Maximum zone-centre phonon frequency without LO shift and lattice parameter b of crystals of space group P2_1

This table covers 8 crystals of space group P2_1. Listed are maximum zone-centre phonon frequency without LO shift and lattice parameter b, calculated at the MACE-MPA-0+D3(BJ) level with MACE.

| crystal | max. phonon at Γ, no LO shift (cm⁻¹) | b (Å) |
|---|---|---|
| CaLiSnHO4 | 2201 | 6.832 |
| CaLiGeHO4 | 2097 | 6.713 |
| Cd3Te3O10 | 739 | 5.476 |
| Cd3S3O10 | 1080 | 5.242 |
| YNbO4 | 736 | 5.226 |
| YTaO4 | 777 | 5.196 |
| NiRuSi2 | 403 | 4.587 |
| CoIrSi2 | 439 | 4.555 |

Values of maximum zone-centre phonon frequency without LO shift range from 403 cm⁻¹ for NiRuSi2 to 2201 cm⁻¹ for CaLiSnHO4. Maximum zone-centre phonon frequency without LO shift generally follows lattice parameter b: crystals whose lattice parameter b is larger mostly have a higher maximum zone-centre phonon frequency without LO shift. An exception: Cd3Te3O10 has a lattice parameter b of 5.476 Å against 5.242 Å for Cd3S3O10, so the larger value, but a maximum zone-centre phonon frequency without LO shift of 739 cm⁻¹ against 1080 cm⁻¹, which is lower.